### Calculated shear modulus, volume per atom and Poisson's ratio for crystals that contain sulfur

We calculate the shear modulus, volume per atom and Poisson's ratio of 19 crystals that contain sulfur with PBE+D3(BJ), using the unnamed plane-wave code, and collect the results below.

```
crystal,shear modulus (GPa),volume per atom (Å³),Poisson's ratio
As4S3O3 (C2),8.70,20.12,0.29
In4Te3S (Pm),13.42,33.10,0.26
Nb2Se3SBr4 (Cm),16.09,24.74,0.25
Ge3SnS8 (I-42m),16.45,22.87,0.27
GaInS2 (P6_3mc),18.35,23.85,0.26
GeSn2Se3S3 (P31m),21.35,23.11,0.25
HfPtSe2S2 (P2/m),21.77,21.46,0.26
Ge2SnSe3S3 (P31m),22.28,22.02,0.25
ZrPtSe2S2 (P2/m),22.36,21.30,0.26
Hf3SnSe2S6 (C2/m),22.63,22.79,0.24
Ge3SeS5 (P3m1),23.19,19.86,0.26
ZrHf2TeSeS4 (Cm),24.11,23.94,0.21
As2S3 (C2/m),24.95,20.49,0.19
Zr2Se3S (Cm),26.63,23.77,0.21
Zr3Se5S (Cm),26.72,23.96,0.21
HfSeS (Cm),26.77,23.10,0.21
Hf3SeS5 (P3m1),27.88,22.08,0.21
ReMoS4 (Pm),38.93,17.03,0.22
WMoSe3S (Pmn2_1),43.74,19.20,0.20
```

- The shear modulus ranges from 8.70 GPa for As4S3O3 up to 43.74 GPa for WMoSe3S.
- Crystals with a higher Poisson's ratio mostly have a lower shear modulus.
- The trend fails for ReMoS4 against As2S3: ReMoS4 leads in Poisson's ratio (0.22 against 0.19), but its shear modulus is higher (38.93 GPa against 24.95 GPa).